Band gap and effective electron mass of crystals that contain calcium

The table gives band gap and effective electron mass for 9 crystals that contain calcium, calculated with LDA (VWN) in FLEUR MaX-R8.1. The structures used here had been relaxed with PBE.

| crystal | structure | band gap (eV) | electron mass (mₑ) |
|---|---|---|---|
| CaSnO3 | cubic perovskite | 1.23 | 0.199 |
| Ca4SnPbO8 | P2/m | 1.83 | 0.406 |
| CaZrO3 | cubic perovskite | 3.19 | 0.509 |
| Ca2ZrSnO6 | P4/mmm | 2.50 | 0.319 |
| CaTiO3 | cubic perovskite | 1.77 | 0.514 |
| Ca3PbF8 | Pm-3m | 4.85 | 1.065 |
| Ca6BiSbN2 | Fm-3m | 0.38 | 0.147 |
| Ca3ZnF8 | Cmmm | 4.88 | 0.641 |
| CaMgTeSe | R3m | 1.68 | 0.165 |

Ca3ZnF8 has the largest band gap in the table, 4.88 eV. The smallest belongs to Ca6BiSbN2, with 0.38 eV. As a rule, though not in every case, the crystals with a larger effective electron mass also have a larger band gap. An exception is CaTiO3. Its effective electron mass, 0.514 mₑ, is larger than that of Ca2ZrSnO6, 0.319 mₑ, but its band gap, 1.77 eV, is smaller than the 2.50 eV of Ca2ZrSnO6.